**Gap between filled and empty levels, substitution energy and maximum atomic spin moment computed for a set of point defects in crystals that contain titanium**

This table collects calculated gap between filled and empty levels, substitution energy and maximum atomic spin moment for 6 point defects in crystals that contain titanium, obtained with r2SCAN in GPAW 26.7.0.

```
crystal     crystal structure                      defect  gap between filled and empty levels (eV)  substitution energy (eV)  max. spin moment of an atom (μB)
BaTiB2O6                  R-3  Sb-doped, cell of 40 atoms                                     0.227                       7.0                               0.3
Ba2SrTi3O9               Amm2  Fe-doped, cell of 30 atoms                                     0.641                       6.4                               3.3
Zr3TiO8                 I-42m  Cl-doped, cell of 24 atoms                                     0.464                       4.1                               0.8
TiSiC2                    R3m   B-doped, cell of 28 atoms                                     0.000                       2.6                               0.1
TiSn3S8                  R-3m   P-doped, cell of 24 atoms                                     0.575                       2.2                               0.3
HfTiS4                     Pc  Cl-doped, cell of 24 atoms                                     0.086                      -0.6                               0.7
```

Most crystals with a larger gap between filled and empty levels also show a larger maximum atomic spin moment. P-doped TiSn3S8 and Cl-doped HfTiS4 are one exception to this tendency: P-doped TiSn3S8 has the larger gap between filled and empty levels (0.575 eV against 0.086 eV), yet its maximum atomic spin moment is smaller (0.3 μB against 0.7 μB). For the 3 crystals that contain oxygen, the mean maximum atomic spin moment is 1.5 μB, against 0.4 μB for the rest. Fe-doped Ba2SrTi3O9 has the largest maximum atomic spin moment in the set, 3.3 μB, while B-doped TiSiC2 has the smallest maximum atomic spin moment, 0.1 μB. Only neutral defects are included. Atoms added or removed are exchanged with the pure elements.